**Crystals of three elements, with calculated formation energy, volume per atom and density**

Values of formation energy, volume per atom and density for 11 crystals of three elements. They were calculated in UPET with PET-MAD-S 1.6+D3(BJ). The mean atomic mass is given for reference. It follows directly from the formula.

| crystal | formation energy (eV/atom) | volume per atom (Å³) | density (g/cm³) | mean atomic mass (u) |
|---|---|---|---|---|
| CsPbI3 (cubic perovskite) | -1.3812 | 50.000 | 4.79 | 144.2 |
| GaInSb2 (Cm) | -0.1785 | 31.392 | 5.66 | 107.0 |
| NbAg3S4 (P-43m) | -0.5604 | 27.178 | 4.16 | 68.1 |
| Hf2SeS3 (Cm) | -1.8107 | 23.088 | 6.38 | 88.7 |
| AuSbS3 (C2/c) | -0.1383 | 22.478 | 6.13 | 83.0 |
| Ga2HgS4 (Aem2) | -0.7355 | 22.326 | 4.98 | 66.9 |
| SiSeS (P3m1) | -0.5442 | 19.600 | 3.93 | 46.4 |
| WSeS (Cm) | -0.8161 | 19.375 | 8.42 | 98.3 |
| Li2BrCl (Fd-3m) | -2.0222 | 18.069 | 2.97 | 32.3 |
| YGaN2 (P3m1) | -1.0705 | 14.710 | 5.27 | 46.7 |
| GaInN2 (R-3m) | -0.0877 | 10.868 | 8.12 | 53.1 |

Volume per atom ranges from 10.868 Å³ for GaInN2 to 50.000 Å³ for CsPbI3. There is a tendency here. Crystals with a higher mean atomic mass usually have a larger volume per atom. Compare WSeS with NbAg3S4. WSeS has the higher mean atomic mass (98.3 u against 68.1 u), but its volume per atom is smaller (19.375 Å³ against 27.178 Å³).